Mean nearest-neighbour distance and lattice parameter c across crystals of space group R3c that contain oxygen

Quantum ESPRESSO calculations at the PBE level gave the mean nearest-neighbour distance and lattice parameter c of the 10 crystals of space group R3c that contain oxygen listed here.

```
crystal,mean nearest-neighbour distance (Å),c (Å)
ScAlO3,1.928,13.3495
CrAlO3,1.901,13.3495
CrGaO3,1.953,13.5967
ScGaO3,1.978,13.9433
GaBiO3,2.032,13.9557
LiNbO3,1.925,14.0142
GaInO3,1.998,14.0205
ZnSnO3,2.029,14.2028
ScInO3,2.091,14.6112
TiRuO3,1.981,15.1561
```

The largest mean nearest-neighbour distance belongs to ScInO3, the smallest to CrAlO3. Lattice parameter c and mean nearest-neighbour distance mostly rise together here. Compare TiRuO3 and GaBiO3: the lattice parameter c is 15.1561 Å against 13.9557 Å, the mean nearest-neighbour distance 1.981 Å against 2.032 Å, so TiRuO3 combines a larger lattice parameter c with a mean nearest-neighbour distance that is smaller. The mean nearest-neighbour distance increases at every step of the series ScAlO3 1.928 Å, ScGaO3 1.978 Å, ScInO3 2.091 Å, where one element moves down a group.